The minimum direct gaps given here for 15 crystals of four elements are calculated values, obtained with PBE0@PBE in GPAW. Prior to these calculations, the structures were relaxed with PBE+D3(BJ). No calculation is involved in the mean atomic mass, which is given by the formula of each crystal.

| crystal | mean atomic mass (u) | minimum direct gap (eV) |
|---|---|---|
| CaMgPBr (R3m) | 44 | 3.451 |
| AlB3P2N2 (Imm2) | 19 | 3.481 |
| ZrHf3Se4S4 (P3m1) | 89 | 2.121 |
| Ga7InTe3Se5 (P3m1) | 86 | 1.450 |
| AlGaB2N4 (Pmm2) | 22 | 4.962 |
| GaBAsN (P-6m2) | 42 | 1.625 |
| InBAsN (P-6m2) | 54 | 1.689 |
| SrPbAsI (Pmm2) | 124 | 2.378 |
| LiInP2O6 (C2) | 28 | 4.846 |
| Al2AsPO8 (P222) | 24 | 6.258 |
| AlGa2B3P6 (Amm2) | 32 | 2.173 |
| GeSn3Se3S5 (Pm) | 69 | 1.868 |
| NaBH4O4 (P2_1/c) | 10 | 7.779 |
| Al2Ga5InTe8 (P3m1) | 96 | 1.792 |
| GaInSeS (Cm) | 74 | 2.088 |

Values of minimum direct gap extend from 1.450 eV, calculated for Ga7InTe3Se5, up to 7.779 eV, calculated for NaBH4O4. A general tendency is observed for the minimum direct gap to fall as the mean atomic mass rises. The tendency is not followed by SrPbAsI and GaBAsN. Although the mean atomic mass of SrPbAsI is higher (124 u against 42 u), its minimum direct gap is larger than that of GaBAsN (2.378 eV against 1.625 eV). Averaged over the 3 crystals that contain oxygen, the minimum direct gap is 6.294 eV, compared with 2.423 eV for the rest of the table.